Mean nearest-neighbour distances of crystals that contain gallium

I calculated the mean nearest-neighbour distances of 12 crystals that contain gallium with MACE-MPA-0+D3(BJ), using MACE, and collected the results in the table below. The mean atomic mass follows from the chemical formula alone, so it is not a computed result.

| crystal | structure | mean nearest-neighbour distance (Å) | mean atomic mass (u) |
|---|---|---|---|
| ScAlGa2O6 | R3 | 1.92 | 31 |
| MgZn2Ga2O6 | R3m | 1.96 | 36 |
| AlGaCu2O4 | Pnnm | 1.88 | 36 |
| Sc4AlGaIn2N8 | Cm | 2.18 | 39 |
| AlGa2In3N6 | P1 | 1.97 | 50 |
| YGaInN3 | Cm | 2.05 | 53 |
| ZnGaTlO4 | R3m | 2.01 | 58 |
| GaInS2 | R3m | 2.45 | 62 |
| Ga4InAs2P3 | R3m | 2.41 | 64 |
| GaIn5As2P4 | P1 | 2.49 | 76 |
| Ga2TeSe | R3m | 2.50 | 87 |
| GaIn3Te2Se2 | P3m1 | 2.69 | 103 |

Crystals with a higher mean atomic mass mostly have a larger mean nearest-neighbour distance as well. Compare ZnGaTlO4 with Sc4AlGaIn2N8. With 58 u against 39 u, ZnGaTlO4 has a higher mean atomic mass, yet its mean nearest-neighbour distance of 2.01 Å is smaller than the 2.18 Å of Sc4AlGaIn2N8. Of all the crystals here, GaIn3Te2Se2 has the largest mean nearest-neighbour distance (2.69 Å) and AlGaCu2O4 the smallest mean nearest-neighbour distance (1.88 Å).